## Crystals that contain zinc and their calculated band gaps

The table below lists the band gaps of 9 crystals that contain zinc, calculated with PBE in CP2K. The crystal structures had previously been relaxed with PBEsol. Unlike the other columns, the mean atomic mass is determined by the formula alone and is not a result of the calculations.

```
crystal	structure	mean atomic mass (u)	band gap (eV)
MnZn3	P4/mmm	63	0.000
Y2Zn2AuPt	P4mm	117	0.000
MgZn4In3Pt4	Pmm2	118	0.000
MgZnAgPb	F-43m	101	0.000
La2ZnO4	I4/mmm	58	0.429
Zn2CdTe3	I-4m2	104	1.032
Zn3TeO6	R3	42	1.111
ZnPtF6	R-3	47	2.187
MgHf2ZnAl8N12	Cm	35	3.552
```

As a rule, though not without exceptions, crystals whose mean atomic mass is higher have a smaller band gap. Not all crystals follow this pattern. The mean atomic mass is higher for Zn2CdTe3 (104 u) than for MnZn3 (63 u), whereas the band gap of Zn2CdTe3 (1.032 eV) is larger than that of MnZn3 (0.000 eV).